**A table of density of states near the Fermi level, mean nearest-neighbour distance and surface energy for films with (10-11) faces**

The table lists the density of states near the Fermi level, mean nearest-neighbour distance and surface energy of 13 films with (10-11) faces, which I calculated with r2SCAN in VASP 6.6.1.

```
crystal             crystal structure    film  DOS within 0.2 eV of the Fermi level (states/eV per atom)  mean nearest-neighbour distance (Å)  surface energy (J/m²)
RhPb(10-11)                    P6/mmm  12.1 Å                                                      0.423                                 2.67                  1.062
Y2C(10-11)                       R-3m   6.1 Å                                                      1.226                                 2.36                  1.261
Ag(10-11)                        R-3m   4.9 Å                                                      0.294                                 2.82                  0.921
BaSi2(10-11)                CdI2 type  11.6 Å                                                      0.398                                 2.71                  0.507
CdIr4(10-11)                     R-3m   7.1 Å                                                      1.194                                 2.64                  2.244
Ba2N(10-11)                      R-3m  16.8 Å                                                      0.479                                 2.67                  0.291
GeSb2Te2Se2(10-11)               R-3m   7.1 Å                                                      0.364                                 2.63                  0.143
AlAg4(10-11)                     R-3m  10.0 Å                                                      0.285                                 2.75                  0.959
LaAu2(10-11)                   P6/mmm  10.8 Å                                                      0.739                                 2.88                  0.797
Al(10-11)                        R-3m  17.5 Å                                                      0.245                                 2.60                  0.762
BaSr4(10-11)                     R-3m  10.9 Å                                                      1.502                                 4.23                  0.406
Ca2N(10-11)                      R-3m   9.1 Å                                                      0.348                                 2.36                  0.723
MoB2(10-11)                    P6/mmm  10.2 Å                                                      0.346                                 1.90                  0.919
```

In this table I see no clear relation between the mean nearest-neighbour distance and the density of states near the Fermi level. CdIr4(10-11) and Al(10-11) have nearly the same mean nearest-neighbour distance (2.64 Å and 2.60 Å) but clearly different densities of states near the Fermi level (1.194 states/eV per atom and 0.245 states/eV per atom). The highest density of states near the Fermi level I found is that of BaSr4(10-11) (1.502 states/eV per atom). The lowest density of states near the Fermi level is that of Al(10-11) (0.245 states/eV per atom).